# Calculated values of elastic constant C13 and elastic constant C44 for crystals of three elements

Here we gather the calculated elastic constant C13 and elastic constant C44 of 12 crystals of three elements. Every value was obtained with MACE-MPA-0 using MACE.

```
crystal	C13 (GPa)	C44 (GPa)
InSb2P3 (P-6m2)	24.49	18.5
Cd5Se4O (I4/mmm)	35.98	22.8
AlInAs2 (R3m)	37.11	21.5
SnCO4 (P4/nbm)	38.17	85.4
NiCu2Ag (P-3m1)	70.45	33.2
Sc3In2N5 (R-3m)	81.68	88.3
Ag3Rh3Sb2 (P4mm)	86.13	32.6
FeCoNi2 (R3m)	88.99	40.0
In3BiO6 (R3)	90.98	52.1
Al3FePt4 (P3m1)	130.75	54.0
HfTi2N3 (I4/mmm)	144.29	118.0
YTaN2 (P6_3/mmc)	147.54	146.1
```

A general trend links the two properties, in that a higher elastic constant C44 usually comes with a higher elastic constant C13. SnCO4 and Ag3Rh3Sb2 run against this tendency. SnCO4 has the higher elastic constant C44 (85.4 GPa against 32.6 GPa), while its elastic constant C13 of 38.17 GPa is lower than the 86.13 GPa of Ag3Rh3Sb2. A mean elastic constant C13 of 124.50 GPa is found for the 3 crystals that contain nitrogen, against 67.01 GPa for all the rest.